Calculations with PBE in the unnamed code gave the change in volume per atom and distance to the site's neighbours shown below for 15 point defects in crystals that contain potassium.

```
crystal    crystal structure                                                             defect  change in volume (%)  mean distance to neighbours (Å)
KZnF3       cubic perovskite                                         Cd-doped, cell of 40 atoms                 2.835                             2.21
KBa2AsBr2              P-6m2                                         Ca-doped, cell of 24 atoms                -2.141                             3.35
K5Te3                   I4/m                                         Bi-doped, cell of 32 atoms                 0.866                             3.87
K2TaNbO6              P4/mmm                                         Ru-doped, cell of 40 atoms                -0.919                             1.99
KNbO3                   P4mm                                          N-doped, cell of 40 atoms                 0.101                             1.89
KEuAl2Au2                 Cm                                                             25% Li                 2.231                             2.74
KSn2Cl5               I4/mcm                                         Cs-doped, cell of 32 atoms                 3.201                             3.63
K2MnS2                  Ibam                                                             25% As                 2.751                             2.47
KCaCO3F                P-6m2                                         Na-doped, cell of 28 atoms                -2.359                             2.80
KCrP2S7                   C2                                                           7.14% As                 0.601                             2.29
KIn2AgS4                 I-4                                                           6.25% Cl                 0.935                             2.82
K2PdBr4               P4/mmm                                                           12.5% Sb                 0.440                             2.76
KAlF4                  I-4m2                                         Pb-doped, cell of 48 atoms                 1.379                             2.96
K2SiPbTe4               C2/m                                                             25% Al                 0.098                             2.87
KFeTe2                  C2/c  Ni-doped, +3% biaxial strain in the (010) plane, cell of 32 atoms                -1.040                             2.52
```

The change in volume per atom does not follow the distance to the site's neighbours in any clear way here. Na-doped KCaCO3F and K2PdBr4 with 12.5% Sb have nearly the same distance to the site's neighbours (2.80 Å and 2.76 Å) but clearly different changes in volume per atom (-2.359 % and 0.440 %).